# Calculated band gaps of crystals that contain potassium

Below are the band gaps of 6 crystals that contain potassium, obtained from PBE+D3 calculations in GPAW. Before these calculations, the geometries were relaxed with PBE. The column of mean atomic mass is fixed by the composition and does not depend on the calculations.

| crystal | mean atomic mass (u) | band gap (eV) |
|---|---|---|
| K2CdAu4S4 (Ibam) | 100.61 | 2.0 |
| KInSe2 (I-42d) | 77.97 | 1.4 |
| KNaTe2H2 (Pm) | 53.22 | 2.2 |
| KLi2AuO2 (I4mm) | 46.99 | 2.7 |
| KLi2AuO2 (P1) | 46.99 | 2.3 |
| K3P (P6_3/mmc) | 37.07 | 0.2 |

No consistent trend links the band gap to the mean atomic mass here. The 3 crystals that contain gold have a mean band gap of 2.3 eV, the others one of 1.3 eV.